### Calculated densities of states at the Fermi level for crystals of three elements

For 6 crystals of three elements, the densities of states at the Fermi level were calculated at the PBEsol level in PySCF. The results are tabulated below. The crystal structures had been relaxed with PBE beforehand. The mean atomic mass was not a result of the calculations. It followed from the chemical formula.

| crystal | mean atomic mass (u) | DOS at the Fermi level (states/eV per atom) |
|---|---|---|
| ZnCd3O4 (Pm-3m) | 58 | 0.1 |
| WMoO6 (P4/mmm) | 47 | 0.1 |
| MnCd3O4 (Pm-3m) | 57 | 0.1 |
| ReWO6 (P4/mmm) | 58 | 0.2 |
| GdMn2Sb2 (P-3m1) | 102 | 1.0 |
| LuMn2Sb2 (P-3m1) | 106 | 1.1 |

Averaged over the 3 crystals that contain manganese, the density of states at the Fermi level was 0.7 states/eV per atom. For the rest it was 0.1 states/eV per atom. Crystals with a higher mean atomic mass generally had a higher density of states at the Fermi level as well.